Computed elastic constant C11, elastic constant C13 and Debye temperature in crystals that contain molybdenum

The table lists 11 crystals that contain molybdenum with their elastic constant C11, elastic constant C13 and Debye temperature, all calculated with MACE-MPA-0 in MACE.

```
crystal   structure  C11 (GPa)  C13 (GPa)  elastic Debye temperature (K)
Ti2NiMo      P4/mmm        223         91                          336.5
Fe2Mo2N      P4/mmm        309        110                          462.6
ZrMoN2       P4/mmm        396        155                          507.2
CoMoSi        P-62m        373        238                          525.1
Zr4MoN5        R-3m        376        184                          537.8
Nb2MoCN2      P-6m2        486        212                          543.1
FeMoB         P-62m        397        234                          572.0
Nb3Mo3C4       P4mm        509        221                          573.9
MoSiC2       P6_3mc        297        114                          599.8
TiMoCN         P4mm        524        146                          684.2
CrMo2N3         R-3        624        278                          755.8
```

No crystal here has a Debye temperature above that of CrMo2N3, which is 755.8 K, and none has one below that of Ti2NiMo, which is 336.5 K. The Debye temperature and the elastic constant C11 tend to go together. A higher Debye temperature usually comes with a higher elastic constant C11. Compare MoSiC2 and ZrMoN2: the Debye temperature is 599.8 K for MoSiC2 and 507.2 K for ZrMoN2, while the elastic constant C11 is 297 GPa and 396 GPa. So here the higher Debye temperature goes with the lower elastic constant C11.